## Density, volume per atom and density of states near the Fermi level across crystals of space group P-3m1 that contain selenium

Here are density, volume per atom and density of states near the Fermi level for 13 crystals of space group P-3m1 that contain selenium. None of these are measured. They were calculated with PBE+D3(BJ) in GPAW 26.7.0.

| crystal | density (g/cm³) | volume per atom (Å³) | DOS within 0.2 eV of the Fermi level (states/eV per atom) |
|---|---|---|---|
| GaAuTeSe | 8.0 | 24.652 | 0.63 |
| LiMo3Se6 | 7.0 | 18.288 | 0.54 |
| TiNb2Se2S4 | 5.0 | 19.003 | 0.49 |
| TiTeSe | 6.0 | 23.515 | 0.47 |
| ZrTaSe4 | 7.2 | 22.746 | 0.43 |
| ZrVSe2S2 | 5.0 | 19.986 | 0.42 |
| ZnAg2SiSe4 | 5.8 | 22.206 | 0.42 |
| NbSnSe4 | 6.3 | 23.038 | 0.38 |
| VSn2Se6 | 6.0 | 23.333 | 0.36 |
| TaPtSe2S2 | 8.4 | 19.628 | 0.34 |
| Zn2Ga2Se5 | 6.1 | 19.975 | 0.26 |
| GeSeS | 4.9 | 20.784 | 0.20 |
| PtSnSe4 | 7.8 | 22.466 | 0.17 |

Density does not tell us much about volume per atom here. There is no clear pattern. To get the density, divide the mean atomic mass by the volume per atom. In u and Å³, the result times 1.6605 is the density in g/cm³.